**Crystals of three elements: maximum atomic spin moment, formation energy and volume per atom**

Listed here are 6 crystals of three elements with their maximum atomic spin moment, formation energy and volume per atom, calculated at the PBE level using VASP. The mean atomic mass in the table is not a result of the calculations but follows from the chemical formula.

```
crystal	structure	mean atomic mass (u)	max. spin moment of an atom (μB)	formation energy (eV/atom)	volume per atom (Å³)
ScAlFe	Amm2	42.59	1.9	-0.400	16.0
Ca2Ni7P4	Pmn2_1	47.30	0.0	-0.760	13.5
Mn2AsCl	P-6m2	55.06	3.9	-0.257	19.3
HfTi4Fe24	I-43m	58.97	2.3	-0.095	12.3
Lu4Fe13C4	Cmmm	70.19	2.2	-0.085	13.0
TaVSi	Pnma	86.66	0.0	-0.622	14.7
```

As a tendency, the maximum atomic spin moment and the formation energy rise together: the crystals whose maximum atomic spin moment is larger are mostly those whose formation energy is higher. Mn2AsCl does not fit this tendency: its maximum atomic spin moment is larger than that of Lu4Fe13C4 (3.9 μB against 2.2 μB), yet its formation energy is lower (-0.257 eV/atom against -0.085 eV/atom).